Worked example: mean nearest-neighbour distance, lattice parameter b and density of crystals of space group P2/m

The mean nearest-neighbour distance, lattice parameter b and density of 14 crystals of space group P2/m appear in the table that follows. They come from calculations with SevenNet-l3i5+D3(BJ), carried out in SevenNet 0.13.0. The mean atomic mass is not a result of the calculations. It follows directly from the chemical formula.

| crystal | mean nearest-neighbour distance (Å) | mean atomic mass (u) | b (Å) | density (g/cm³) |
|---|---|---|---|---|
| BiSbTe3 | 3.05 | 142.71 | 4.3236 | 7.3 |
| Bi4Te4SO | 2.87 | 139.44 | 4.1361 | 8.2 |
| SnSeS | 2.64 | 76.58 | 3.7359 | 5.2 |
| Hf3SnS8 | 2.54 | 75.89 | 3.6147 | 5.8 |
| Hf3TiS8 | 2.49 | 69.98 | 3.5490 | 5.6 |
| HfTiS4 | 2.45 | 59.10 | 3.4874 | 5.0 |
| HfCd4SiO8 | 2.05 | 56.01 | 3.0902 | 7.7 |
| Cd4SiSnO8 | 2.05 | 51.74 | 3.0819 | 7.1 |
| Nb2O5 | 1.94 | 37.97 | 3.8960 | 4.4 |
| Sc5InN6 | 2.24 | 35.30 | 3.1943 | 5.1 |
| YSc5N6 | 2.24 | 33.14 | 3.2161 | 4.7 |
| Sc5GaN6 | 2.21 | 31.55 | 3.1461 | 4.8 |
| Si2GeSnO8 | 1.82 | 31.29 | 2.8677 | 5.6 |
| ZrTi3O8 | 1.98 | 30.23 | 3.0500 | 4.5 |

The mean atomic mass and the lattice parameter b broadly rise together: the crystals with a higher mean atomic mass are, for the most part, those with a larger lattice parameter b. Compare Hf3TiS8 with Nb2O5: Hf3TiS8 has the higher mean atomic mass, 69.98 u as against 37.97 u, and yet its lattice parameter b (3.5490 Å) is smaller than that of Nb2O5 (3.8960 Å). If we group together the 3 crystals that contain silicon, their lattice parameters b average 3.0133 Å. The other crystals average 3.5772 Å. Calculations of this kind do not show whether all of these crystals can be made, and some of them exist only on paper.